Each row is one of 20 crystals that contain copper. The volume per atom and density come from calculations with LDA. The program was Quantum ESPRESSO.

| crystal | structure | volume per atom (Å³) | density (g/cm³) |
|---|---|---|---|
| CuSbI4 | P2/m | 32.22 | 6.0 |
| CuI | zinc blende | 25.10 | 6.3 |
| CuAu5Sn6 | P-3m1 | 21.13 | 11.5 |
| CuRh2Se4 | spinel | 18.60 | 7.5 |
| CuCl | zinc blende | 17.60 | 4.7 |
| CuBr | rock salt | 17.42 | 6.8 |
| Ga2InCu | P4/mmm | 16.68 | 7.9 |
| RbGaCuN2 | P-4m2 | 16.48 | 5.0 |
| Ba2CuO3 | Immm | 16.21 | 6.6 |
| InCuO | Cmme | 16.05 | 6.7 |
| Nb6CoCu | Pm-3 | 15.60 | 9.0 |
| Cu3Pt2 | P-3m1 | 14.32 | 13.5 |
| CuPt3 | P4/mmm | 13.81 | 19.5 |
| Cu2Au | CdI2 type | 13.15 | 13.6 |
| TiCu | WC type | 13.12 | 7.0 |
| Sr2CuO4 | I4/mmm | 12.33 | 5.8 |
| Cr2Cu6BrClO8 | P4mm | 11.70 | 5.7 |
| GaCuO2 | R-3m | 10.55 | 6.5 |
| MgCuO2 | I4_1/amd | 9.08 | 5.5 |
| CuO | I4/mmm | 8.84 | 7.5 |

The density ranges from 4.7 g/cm³ for CuCl to 19.5 g/cm³ for CuPt3. The volume per atom says little about the density here. The two do not follow each other in any clear way. The density follows from two numbers: mean atomic mass and volume per atom. Mass in u over volume in Å³, times 1.6605, gives g/cm³.